## Effective hole mass, volume per atom and effective electron mass calculated for crystals that contain oxygen

Listed below are the effective hole mass, volume per atom and effective electron mass of 10 crystals that contain oxygen. The values were calculated with SIESTA at the optB88-vdW level.

| crystal | structure | hole mass (mₑ) | volume per atom (Å³) | electron mass (mₑ) |
|---|---|---|---|---|
| Ta2Sn2Pb4O13 | Imm2 | 1.4 | 14.9 | 0.4 |
| CrMoO6 | Amm2 | 1.5 | 14.2 | 0.8 |
| ScTi2AuO6 | I-42m | 1.2 | 11.1 | 0.5 |
| Cu3AgO2 | R-3m | 0.6 | 14.6 | 1.0 |
| TaSbN2O | Fmmm | 0.1 | 13.3 | 0.2 |
| SrZnSO | Cmcm | 0.6 | 18.0 | 0.2 |
| TiHgCO | P3m1 | 1.6 | 15.4 | 0.5 |
| ZrHfSiGeO8 | I-4m2 | 2.6 | 11.6 | 0.8 |
| Ba3HfTi2O9 | P-3m1 | 1.2 | 13.6 | 0.6 |
| La2ScInO6 | R3 | 2.0 | 14.1 | 0.8 |

The volumes per atom are not ordered in any evident manner by the effective electron masses. The largest volume per atom is found for SrZnSO (18.0 Å³), the smallest for ScTi2AuO6 (11.1 Å³).